## Calculated mean nearest-neighbour distance and density for crystals of space group P6_3/mmc

This table lists the mean nearest-neighbour distance and density of 13 crystals of space group P6_3/mmc. We calculate all values with r2SCAN in VASP 6.6.1.

```
crystal   mean nearest-neighbour distance (Å)  density (g/cm³)
La2Tl                                   3.359             8.15
Nb2CrCo3                                2.486             9.06
ZnSn3                                   3.178             7.20
CaMg2                                   3.253             1.74
ZrMoN2                                  2.195             8.11
HgSn3                                   3.295             8.74
NaLiSe2                                 2.678             3.52
Ga2Mo                                   2.515             7.86
ThPt3                                   2.859            17.98
BaAuBi                                  3.129             9.09
HfCr2                                   2.610            10.77
ScGaGe                                  2.714             5.81
CsNiI3                                  3.032             4.92
```

The table's highest density belongs to ThPt3 (17.98 g/cm³), its lowest to CaMg2 (1.74 g/cm³). We see no clear link between the density and the mean nearest-neighbour distance across this table. Nb2CrCo3 and BaAuBi match closely in density (9.06 g/cm³ against 9.09 g/cm³) and still differ clearly in mean nearest-neighbour distance (2.486 Å against 3.129 Å).